### Calculated outward shift of the neighbours and defect formation energy of nitrogen vacancies

For 12 nitrogen vacancies, the outward shift of the neighbours and defect formation energy were calculated with PET-OMat-S using UPET 0.3.1, and the results are collected in the table below.

| crystal | crystal structure | defect | mean outward shift of neighbours (Å) | defect formation energy (eV) |
|---|---|---|---|---|
| GaIn3AsN3 | P3m1 | N vacancy (next to 4 In), cell of 31 atoms | −0.202 | 0.183 |
| GaInN2 | P3m1 | N vacancy (next to 1 Ga and 3 In), cell of 35 atoms | −0.067 | 0.984 |
| Sc2InN3 | P-3m1 | N vacancy (site 2 of 4), cell of 35 atoms | 0.001 | 1.187 |
| GaIn5N6 | P3m1 | N vacancy (site 5 of 6), cell of 35 atoms | −0.053 | 1.333 |
| Ga5InN6 | Cm | N vacancy (site 1 of 6), cell of 35 atoms | −0.050 | 1.398 |
| Sn3N4 | P31c | N vacancy (site 1 of 4), cell of 27 atoms | −0.088 | 1.422 |
| Al3Ga2In3N8 | P3m1 | N vacancy (site 6 of 8), cell of 47 atoms | −0.028 | 2.385 |
| Ti2CN | R-3m | N vacancy, cell of 27 atoms | 0.083 | 2.669 |
| YAl6GaIn4N12 | P1 | N vacancy (site 2 of 12), cell of 23 atoms | 0.005 | 2.944 |
| Hf4CN3 | I4/mmm | N vacancy (site 1 of 2), cell of 31 atoms | 0.052 | 3.551 |
| Zr6CN3 | R3 | N vacancy (site 2 of 3), cell of 29 atoms | 0.067 | 3.746 |
| Al6PN5 | P3m1 | N vacancy (site 5 of 5), cell of 35 atoms | −0.021 | 5.131 |

Of the crystals listed, the N vacancy in Al6PN5 has the highest defect formation energy (5.131 eV) and the N vacancy in GaIn3AsN3 the lowest (0.183 eV). As a rule, though not in every case, the defect formation energy is higher where the outward shift of the neighbours is larger. Compare the N vacancy in Ti2CN with the N vacancy in Al6PN5: the former has the larger outward shift of the neighbours, at 0.083 Å against −0.021 Å, but its defect formation energy of 2.669 eV is lower than the 5.131 eV of the N vacancy in Al6PN5.